Mean nearest-neighbour distance and formation energy of crystals that contain niobium: calculated values

The following table gives calculated values of the mean nearest-neighbour distance and formation energy for 14 crystals that contain niobium. All calculations were carried out with PBE in VASP.

| crystal | structure | mean nearest-neighbour distance (Å) | formation energy (eV/atom) |
|---|---|---|---|
| Nb2Cu3Ag | R-3m | 2.64 | 0.264 |
| ScNb | R-3m | 3.06 | 0.224 |
| Nb4VSi | P4/mcc | 2.64 | -0.135 |
| Nb8FeCoSi2 | P422 | 2.57 | -0.343 |
| NbIrGe | Pnma | 2.55 | -0.529 |
| TaNbAu2S6 | Pmc2_1 | 2.39 | -0.567 |
| Nb2SbPS2 | Cm | 2.51 | -0.670 |
| ZrNbSi2 | Pmc2_1 | 2.55 | -0.738 |
| ZrNbCN | P4mm | 2.25 | -1.081 |
| Nb8CN7 | P-3m1 | 2.21 | -1.088 |
| TaNbN2 | Pc | 2.22 | -1.136 |
| Rb8NbGaO8 | C2/m | 2.30 | -1.426 |
| LiScNb2O6 | P4/mmm | 2.14 | -2.417 |
| ZrTa2NbO8 | P-4m2 | 2.13 | -2.585 |

Among the crystals of the table, ScNb had the largest mean nearest-neighbour distance, at 3.06 Å, and ZrTa2NbO8 the smallest, at 2.13 Å. As a tendency, the mean nearest-neighbour distance increased along with the formation energy across the table. This did not hold for TaNbAu2S6 and ZrNbSi2. The formation energy of TaNbAu2S6 was higher (-0.567 eV/atom against -0.738 eV/atom), while its mean nearest-neighbour distance was smaller (2.39 Å against 2.55 Å).